Calculations with r2SCAN in the unnamed code gave the band gap, density and volume per atom shown here. The table contains 8 crystals of space group Imm2.

| crystal | band gap (eV) | density (g/cm³) | volume per atom (Å³) |
|---|---|---|---|
| W7MoN8 | 0.00 | 15.38 | 10.090 |
| Si3Sn3N8 | 1.99 | 6.13 | 10.695 |
| TaWMo2Si4Ge4 | 0.00 | 9.17 | 14.475 |
| HfWMoN3 | 0.00 | 12.40 | 11.169 |
| AlIn2Sb3 | 0.63 | 5.20 | 33.122 |
| AlIn2P3 | 1.80 | 4.06 | 23.839 |
| AlIn2As3 | 0.81 | 5.04 | 26.425 |
| Ge3Sn3N8 | 0.93 | 7.03 | 11.577 |

The largest value of the density is 15.38 g/cm³, for W7MoN8. The smallest is 4.06 g/cm³, for AlIn2P3. In most cases, the crystal with the larger volume per atom has the lower density. Some pairs break this pattern. TaWMo2Si4Ge4 and Si3Sn3N8 form an exception. The volume per atom of TaWMo2Si4Ge4 is 14.475 Å³, against 10.695 Å³ for Si3Sn3N8. The density of TaWMo2Si4Ge4 is 9.17 g/cm³, which is higher than the 6.13 g/cm³ of Si3Sn3N8. A larger volume per atom would lower the density of TaWMo2Si4Ge4. Heavier atoms raise it again. The mean atomic mass is 80 u for TaWMo2Si4Ge4 and 39 u for Si3Sn3N8. The mass wins, and TaWMo2Si4Ge4 is the denser of the two. The 3 crystals that contain molybdenum have a mean density of 12.32 g/cm³. The other crystals have a mean of 5.49 g/cm³.